## Crystals that contain nitrogen: calculated band gaps

Using ABINIT at the PBE level, I obtained the band gaps for 10 crystals that contain nitrogen, as tabulated below. Note on the mass column: these values follow from the formulas and were not computed.

| crystal | band gap (eV) | mean atomic mass (u) |
|---|---|---|
| TiSi5N8 (R-3m) | 0.936 | 21.45 |
| GaAlN2 (I-42d) | 2.689 | 31.18 |
| AlGaPN (Pm) | 0.000 | 35.42 |
| Y3Sc4AlN8 (Pm) | 0.288 | 36.60 |
| Sc2ZrS2N2 (P-6m2) | 0.618 | 39.04 |
| Ga2In3BN6 (P3m1) | 0.198 | 48.23 |
| TiTaNb2N4 (R3m) | 0.000 | 58.83 |
| Ga3As2N (P3m1) | 0.000 | 62.17 |
| HfWN2 (Ama2) | 0.000 | 97.59 |
| ZnIr3N (Pm-3m) | 0.000 | 131.21 |

A higher mean atomic mass mostly goes along with a smaller band gap in this set. Compare Ga2In3BN6 and AlGaPN. The mean atomic mass of Ga2In3BN6 is higher (48.23 u against 35.42 u), but its band gap is larger (0.198 eV against 0.000 eV), contrary to the tendency.